### Density of states near the Fermi level and volume per atom of crystals that contain gold

For 8 crystals that contain gold, we calculated the density of states near the Fermi level and volume per atom with PBEsol in VASP, and the results are collected in the table below.

<table>
<tr><th>crystal</th><th>structure</th><th>DOS within 0.2 eV of the Fermi level (states/eV per atom)</th><th>volume per atom (Å³)</th></tr>
<tr><td>Zn4CdAu2Pd</td><td>R-3m</td><td>0.263</td><td>15.3</td></tr>
<tr><td>AgAu</td><td>Pm</td><td>0.258</td><td>16.8</td></tr>
<tr><td>LiLaAu4Ge4</td><td>P4mm</td><td>0.423</td><td>20.2</td></tr>
<tr><td>CuAuBr2</td><td>R-3m</td><td>0.332</td><td>20.2</td></tr>
<tr><td>AgAu2Bi</td><td>P-6m2</td><td>0.411</td><td>22.4</td></tr>
<tr><td>In3Au2Sn</td><td>R3m</td><td>0.364</td><td>23.7</td></tr>
<tr><td>AuPtSn8</td><td>C222</td><td>0.392</td><td>24.2</td></tr>
<tr><td>AuBiTe2</td><td>R3m</td><td>0.573</td><td>28.0</td></tr>
</table>

There is a clear tendency for the volume per atom to be larger in crystals whose density of states near the Fermi level is higher. One departure from this trend involves LiLaAu4Ge4 and In3Au2Sn: although the density of states near the Fermi level of LiLaAu4Ge4 is higher (0.423 states/eV per atom versus 0.364 states/eV per atom), its volume per atom, 20.2 Å³, is smaller than that of In3Au2Sn, 23.7 Å³. AuBiTe2 shows the largest volume per atom in the set, 28.0 Å³, and Zn4CdAu2Pd the smallest, 15.3 Å³.